Calculations with PBE in SIESTA give the formation energy, density of states near the Fermi level, density and volume per atom of the 6 crystals of space group I4_1md collected in the table.

```
crystal  formation energy (eV/atom)  DOS within 0.2 eV of the Fermi level (states/eV per atom)  density (g/cm³)  volume per atom (Å³)
ZrNbCN                        -1.22                                                        0.3             7.36                11.857
MoAs                          -0.13                                                        0.8             8.52                16.651
TiNbCN                        -1.24                                                        0.4             6.55                10.574
WAs                            0.26                                                        0.7            12.80                16.785
WP                            -0.37                                                        0.6            12.09                14.755
LaInSb                        -0.58                                                        0.4             6.49                32.005
```

Crystals with a higher density of states near the Fermi level mostly have a higher formation energy as well. Compare MoAs with WAs. The density of states near the Fermi level of MoAs is 0.8 states/eV per atom, that of WAs 0.7 states/eV per atom, and yet the formation energy of MoAs (-0.13 eV/atom) is lower than that of WAs (0.26 eV/atom). Of all the crystals listed, WAs has the highest formation energy (0.26 eV/atom) and TiNbCN the lowest (-1.24 eV/atom).